What follows are the calculated Debye temperature and mean nearest-neighbour distance of 8 crystals of space group Pmm2. The method was PBE, and the program was VASP 6.6.1.

```
crystal      elastic Debye temperature (K)  mean nearest-neighbour distance (Å)
ZrAl2Sn                             348.30                                 2.97
Al2In2As3P                          310.03                                 2.50
AlInSbP                             281.02                                 2.55
CaCdPCl                             277.51                                 2.63
Be2Cd2TeSe3                         251.57                                 2.41
Mg2Cd2TeSe3                         196.58                                 2.65
SrCdPCl                             178.17                                 2.70
CdHg3Te3S                           141.83                                 2.74
```

The mean nearest-neighbour distance and the Debye temperature do not follow each other in any obvious way. Split the table in two. The 5 crystals that contain cadmium average 209.13 K in Debye temperature, and the remaining ones average 313.12 K. ZrAl2Sn has the highest Debye temperature in the table. The lowest belongs to CdHg3Te3S.